Calculated values of the mean nearest-neighbour distance, formation energy and minimum optical phonon frequency are reported for 9 crystals of space group C2/m that contain oxygen. All calculations were performed with SevenNet at the SevenNet-l3i5 level.

```
crystal    mean nearest-neighbour distance (Å)  formation energy (eV/atom)  min. optical phonon at Γ (cm⁻¹)
LaInAu2O4                                 2.11                     -1.5517                            58.62
GdInO3                                    2.17                     -2.4322                            55.72
Bi4AsBrO4                                 2.42                     -0.9020                            17.10
HfRuSn2O6                                 2.12                     -1.6854                           -44.00
LuGaO3                                    2.00                     -2.6551                           -57.20
In4PClO4                                  2.27                     -1.0995                           -58.24
HfTa3O8                                   2.04                     -2.7674                          -133.44
Zn2CdSnO4                                 2.17                     -1.0518                          -155.13
Lu2C2O7                                   1.53                     -2.2169                          -178.24
```

A broad positive correlation between formation energy and mean nearest-neighbour distance is observed, with a higher formation energy mostly going together with a larger mean nearest-neighbour distance. This tendency is not followed by LaInAu2O4 and GdInO3. Although the formation energy of LaInAu2O4 is higher (-1.5517 eV/atom against -2.4322 eV/atom), its mean nearest-neighbour distance of 2.11 Å is smaller than the 2.17 Å of GdInO3. The formation energies range from -2.7674 eV/atom for HfTa3O8 to -0.9020 eV/atom for Bi4AsBrO4. A negative frequency in the table is to be read as an imaginary one, and it signifies that the structure is unstable in this form.